Numerical results for crystals of space group I-42m: band gaps

The following table holds the band gaps of 11 crystals of space group I-42m. The values come from calculations in CP2K 2026.2 with PBE. All calculations start from structures relaxed earlier with PBEsol. The mean atomic mass follows from the chemical formula and is not a result of the calculations.

```
crystal	mean atomic mass (u)	band gap (eV)
MnCu2SnSe4	77.08	0.0
Au2HgGeS4	99.42	0.0
TiZnCu2S4	46.07	0.6
SrCaTi2O6	31.94	2.2
BaCaZr2O6	45.59	3.8
TaNb3Ga4O16	41.44	1.8
TiAl2PbO6	40.50	0.9
NaAg2PS4	49.74	1.6
SrCaTa2O6	58.56	0.0
NaLaTi2O6	35.36	2.1
MnAg2GeTe4	106.71	0.0
```

TiZnCu2S4 and BaCaZr2O6 have nearly the same mean atomic mass (46.07 u and 45.59 u) but clearly different band gaps (0.6 eV and 3.8 eV). Across the table, the band gap mostly decreases as the mean atomic mass increases. BaCaZr2O6 and TiAl2PbO6 depart from this tendency. The mean atomic mass of BaCaZr2O6 is higher (45.59 u against 40.50 u), but its band gap is larger (3.8 eV against 0.9 eV). Averaged over the 6 crystals that contain oxygen, the band gap is 1.8 eV. For the remaining crystals it is 0.4 eV.